Calculated density and mean nearest-neighbour distance of crystals of space group R3m

The following table gives the density and mean nearest-neighbour distance of 15 crystals of space group R3m, as calculated with SevenNet-0+D3(BJ) in SevenNet. The column for the mean atomic mass was determined by the formula of each compound, not by the calculations.

| crystal | density (g/cm³) | mean atomic mass (u) | mean nearest-neighbour distance (Å) |
|---|---|---|---|
| TiSi3O8 | 1.9 | 21.7 | 1.6320 |
| AlGa4N5 | 5.5 | 37.6 | 1.9337 |
| MoO2 | 6.0 | 42.6 | 2.0552 |
| Zn3BeS4 | 3.8 | 41.7 | 2.2402 |
| GaInS2 | 4.4 | 62.2 | 2.4395 |
| GaSe | 5.0 | 74.3 | 2.4594 |
| AlHgAsSe | 6.2 | 95.4 | 2.4616 |
| GaInSeS | 4.9 | 73.9 | 2.5049 |
| WTeS | 9.1 | 114.5 | 2.5241 |
| Mg2AsBr | 3.0 | 50.9 | 2.5455 |
| CuI | 6.0 | 95.2 | 2.5798 |
| GaInTeSe | 5.5 | 97.8 | 2.6272 |
| InTe | 5.7 | 121.2 | 2.8258 |
| Bi3SbTe3S3 | 7.2 | 122.8 | 2.9091 |
| BiSbTe2Se | 7.2 | 133.0 | 2.9799 |

Of the crystals in the table, BiSbTe2Se had the largest mean nearest-neighbour distance, at 2.9799 Å, and TiSi3O8 the smallest, at 1.6320 Å. The mean atomic mass and the mean nearest-neighbour distance tended to rise together: where the mean atomic mass was higher, the mean nearest-neighbour distance was usually larger as well. A comparison of GaSe and Mg2AsBr gave a contrary result: GaSe had a higher mean atomic mass (74.3 u, against 50.9 u for Mg2AsBr), but its mean nearest-neighbour distance was smaller (2.4594 Å, against 2.5455 Å).